**Values of minimum direct gaps for crystals of three elements**

The table lists the minimum direct gaps of 6 crystals of three elements, calculated with G0W0@PBE in VASP 6.6.1. The geometries come from an earlier relaxation with r2SCAN. The column of mean atomic mass is derived from the formula rather than calculated.

```
crystal           mean atomic mass (u)  minimum direct gap (eV)
Al2GaSb3 (Imm2)                  81.49                      1.6
Ga2InP3 (P3m1)                   57.86                      1.7
TaClO2 (P4/mmm)                  62.10                      3.2
K2PdCl4 (P4/mmm)                 46.63                      4.0
AlB5N6 (P3m1)                    13.76                      6.5
SrClF (P4/nmm)                   47.36                      8.7
```

Where the mean atomic mass is higher, the minimum direct gap is mostly smaller. An exception is TaClO2: its mean atomic mass is higher than that of Ga2InP3 (62.10 u against 57.86 u), yet its minimum direct gap is larger (3.2 eV against 1.7 eV). In the table, the largest minimum direct gap belongs to SrClF (8.7 eV) and the smallest minimum direct gap to Al2GaSb3 (1.6 eV). The mean atomic mass hardly separates K2PdCl4 from SrClF, at 46.63 u and 47.36 u, while the minimum direct gap does, at 4.0 eV and 8.7 eV.